This step of the workflow collects the elastic constant C11, elastic constant C44 and shear modulus of 8 crystals of space group I4mm that contain silver, each calculated with MACE-MPA-0 using MACE 0.3.16.

| crystal | C11 (GPa) | C44 (GPa) | shear modulus (GPa) |
|---|---|---|---|
| KNa2AgO2 | 62.13 | 1.06 | 7.17 |
| AlCoAg | 180.65 | 67.45 | 51.15 |
| TiAlAg | 186.11 | 85.72 | 53.74 |
| TiTaCu2Ag | 159.32 | 69.05 | 38.80 |
| InCuAg | 82.91 | 35.92 | 15.87 |
| Al2NiAgRu | 120.68 | 67.88 | 38.87 |
| TiCu2AgMo | 195.25 | 68.15 | 38.56 |
| AlCuAg | 99.11 | 63.03 | 22.49 |

The two ends of the shear modulus column are TiAlAg, whose value of 53.74 GPa is the highest, and KNa2AgO2, whose value of 7.17 GPa is the lowest. As a general tendency, the elastic constant C44 and the shear modulus rise together: crystals whose elastic constant C44 is higher usually have a higher shear modulus. One exception is TiTaCu2Ag compared with AlCoAg: its elastic constant C44 is higher, 69.05 GPa against 67.45 GPa, but its shear modulus of 38.80 GPa is lower than the 51.15 GPa of AlCoAg. Taken together, the 3 crystals in the table that contain titanium have a mean shear modulus of 43.70 GPa. For the other crystals, the mean is 27.11 GPa.

Not every crystal considered here is necessarily one that can be made, and calculations like these do not settle the question. Some exist only on paper.